Entries: 11 crystals of space group P4/mmm that contain nitrogen. Columns: volume per atom and density, as calculated with PBE in the unnamed plane-wave code. Only the mean atomic mass is not computed here. It is derived from the formula.

| crystal | mean atomic mass (u) | volume per atom (Å³) | density (g/cm³) |
|---|---|---|---|
| Na3Zn2N | 35.62 | 30.93 | 1.913 |
| Si8N | 26.52 | 16.25 | 2.711 |
| Ca2SnN | 53.22 | 26.72 | 3.307 |
| Li2ZrN3 | 24.52 | 11.84 | 3.439 |
| Ca3Zr3N2 | 52.74 | 21.52 | 4.069 |
| Mg3Sn3N | 63.29 | 21.38 | 4.916 |
| V2BN | 31.68 | 10.47 | 5.022 |
| ZnSnN | 66.03 | 20.36 | 5.386 |
| AlGa5N6 | 38.30 | 9.51 | 6.687 |
| ScHf4N | 128.82 | 19.96 | 10.715 |
| Hf5AlN6 | 83.62 | 11.35 | 12.230 |

The density ranges from 1.913 g/cm³ for Na3Zn2N to 12.230 g/cm³ for Hf5AlN6. Where the mean atomic mass is higher, the density is higher in most cases. Not every pair follows this. For Ca2SnN the mean atomic mass is 53.22 u, for V2BN it is 31.68 u, yet the density of Ca2SnN, at 3.307 g/cm³, is lower than the 5.022 g/cm³ of V2BN. Although the atoms of Ca2SnN are heavier than those of V2BN, each takes up 26.72 Å³ against 10.47 Å³. Since density is mean atomic mass divided by volume per atom, that is the full reason Ca2SnN is less dense. Na3Zn2N against Li2ZrN3 breaks the tendency too. The mean atomic mass of Na3Zn2N is higher (35.62 u vs. 24.52 u), but its density, 1.913 g/cm³, is lower than the 3.439 g/cm³ of Li2ZrN3. Volume per atom: 30.93 Å³ for Na3Zn2N, 11.84 Å³ for Li2ZrN3. This alone explains why Na3Zn2N is the less dense crystal even with heavier atoms, since density is mean atomic mass over volume per atom.